Point defects in crystals that contain titanium: defect formation energy, outward shift of the neighbours and maximum shift of a host atom

Below are the defect formation energy, outward shift of the neighbours and maximum shift of a host atom of 11 point defects in crystals that contain titanium. All values come from PBE+D3(BJ) calculations run in the unnamed code.

<table>
<tr><th>crystal</th><th>crystal structure</th><th>defect</th><th>defect formation energy (eV)</th><th>mean outward shift of neighbours (Å)</th><th>max. shift of a host atom (Å)</th></tr>
<tr><td>ZrTi2SnTe8</td><td>P2/m</td><td>Te-on-Ti antisite, cell of 24 atoms</td><td>2.52</td><td>0.20</td><td>0.241</td></tr>
<tr><td>ZrTiSe4</td><td>P2/m</td><td>Zr-on-Ti antisite, cell of 24 atoms</td><td>-0.67</td><td>0.09</td><td>0.099</td></tr>
<tr><td>TiS3</td><td>P2_1/m</td><td>Ti vacancy, cell of 31 atoms</td><td>6.89</td><td>0.01</td><td>0.235</td></tr>
<tr><td>TiPtS4</td><td>P-3m1</td><td>Pt-on-Ti antisite, cell of 24 atoms</td><td>3.40</td><td>-0.01</td><td>0.206</td></tr>
<tr><td>TiTaSe4</td><td>P-6m2</td><td>Ti-on-Ta antisite, cell of 24 atoms</td><td>-0.48</td><td>-0.02</td><td>0.081</td></tr>
<tr><td>ZrTi2Se5S</td><td>P3m1</td><td>S-on-Se antisite (site 4 of 5), cell of 36 atoms</td><td>-0.41</td><td>-0.04</td><td>0.041</td></tr>
<tr><td>TiPtSe4</td><td>P-3m1</td><td>Ti vacancy, cell of 35 atoms</td><td>5.36</td><td>-0.06</td><td>0.228</td></tr>
<tr><td>TiSn2Se3S3</td><td>P3m1</td><td>S-on-Sn antisite (site 1 of 2), cell of 36 atoms</td><td>2.15</td><td>-0.08</td><td>0.095</td></tr>
<tr><td>TiSnS4</td><td>P-3m1</td><td>S vacancy (next to 3 Sn), cell of 23 atoms</td><td>1.71</td><td>-0.11</td><td>1.198</td></tr>
<tr><td>Hf4TiSe8S2</td><td>P3m1</td><td>S-on-Hf antisite (site 1 of 4), cell of 45 atoms</td><td>5.21</td><td>-0.12</td><td>0.121</td></tr>
<tr><td>TiSnTe4</td><td>P2/m</td><td>Ti-on-Sn antisite, cell of 24 atoms</td><td>-1.40</td><td>-0.20</td><td>0.243</td></tr>
</table>

The Te-on-Ti antisite in ZrTi2SnTe8 has the largest outward shift of the neighbours, 0.20 Å, while the Ti-on-Sn antisite in TiSnTe4 has the smallest, -0.20 Å. Here the maximum shift of a host atom shows no consistent relation to the outward shift of the neighbours. Averaged over the 3 crystals that contain zirconium, the outward shift of the neighbours is 0.08 Å. For the rest it is -0.07 Å. All defects are neutral. Their energies refer to atoms exchanged with the pure elements.